### Computed density of states near the Fermi level, density and band gap for a set of crystals that contain calcium

For 13 crystals that contain calcium, the density of states near the Fermi level, density and band gap were calculated with AM05, using SIESTA. The results are given in the table below.

\begin{tabular}{lrrr}
\hline
crystal & DOS within 0.2 eV of the Fermi level (states/eV per atom) & density (g/cm³) & band gap (eV) \\
\hline
CaCoNiBi2 (I-4m2) & 0.93 & 8.7 & 0.0 \\
CaLi2 (I4/mmm) & 0.77 & 1.1 & 0.0 \\
CaCd (CsCl type) & 0.62 & 4.8 & 0.0 \\
CaPd2 (cubic Laves) & 0.55 & 7.7 & 0.0 \\
CaTl2Sn (P4/mmm) & 0.52 & 8.6 & 0.0 \\
CaAl2 (cubic Laves) & 0.46 & 2.5 & 0.0 \\
CaCu5 (P6/mmm) & 0.42 & 6.8 & 0.0 \\
CaCdAu2 (Heusler) & 0.37 & 11.2 & 0.0 \\
CaPd2P2 (I4/mmm) & 0.35 & 6.4 & 0.0 \\
CaCu2Ge2 (I4/mmm) & 0.30 & 6.1 & 0.0 \\
SrCaCu2O4 (P4/mmm) & 0.19 & 5.3 & 0.0 \\
CaCd2S3 (Cmmm) & 0.17 & 4.2 & 0.0 \\
CaCuP (P6\_3/mmc) & 0.14 & 4.1 & 0.0 \\
\hline
\end{tabular}

The density ranges from 1.1 g/cm³ for CaLi2 to 11.2 g/cm³ for CaCdAu2. There is no clear connection between the density of states near the Fermi level and the density of these crystals.

With AM05, calculated band gaps tend to come out smaller than the measured values.